### Computed maximum zone-centre phonon frequency without LO shift, minimum optical phonon frequency and volume per atom for crystals that contain gold

I ran SevenNet-0 calculations in SevenNet for 16 crystals that contain gold, and the table below gives the maximum zone-centre phonon frequency without LO shift, minimum optical phonon frequency and volume per atom that came out of them. I included the mean atomic mass, though it comes from the formula alone and not from the calculations.

```
crystal      structure  max. phonon at Γ, no LO shift (cm⁻¹)  min. optical phonon at Γ (cm⁻¹)  volume per atom (Å³)  mean atomic mass (u)
K5AuSeC            R3m                                   508                             31.7                 41.66                  60.4
K2Au2I3F3         Fmm2                                   453                            -34.9                 34.76                  91.0
NdAuPb           P-3m1                                   122                             42.6                 28.39                 182.8
Ag2Au2TeSe        Amm2                                   175                             27.3                 25.15                 136.0
Au3Bi2           P-3m1                                   106                             33.5                 24.98                 201.8
AuGe2Pb2          Aea2                                   161                             24.1                 24.86                 151.3
YMgAuPb          F-43m                                   170                             49.4                 23.68                 129.3
AuSi2Pb2          Aea2                                   389                             24.6                 23.40                 133.5
Li4AuPd3Pb4       C222                                   199                             17.6                 21.51                 114.4
InCuAuPd          P3m1                                   187                             91.8                 19.56                 120.4
Hf2Al3Au3         Amm2                                   281                             27.6                 17.67                 128.6
AgAu3Pd2          C2/m                                   152                             61.2                 17.15                 151.9
AlAu2           I4/mmm                                   168                             46.9                 16.92                 140.3
Ni2AuSn        Heusler                                   162                            111.8                 14.94                 108.3
GaAuO2            P3m1                                   739                           -101.6                 13.95                  74.7
GaAu2BC2         P-6m2                                   880                           -388.0                 12.50                  83.1
```

No crystal in the table has a volume per atom above that of K5AuSeC, which is 41.66 Å³, or below that of GaAu2BC2, which is 12.50 Å³. Between the mean atomic mass and the volume per atom I can see no clear relation in this table. The table lists the phonon frequencies, and any that are negative are really imaginary. That is the sign that the structure is not stable in this particular form.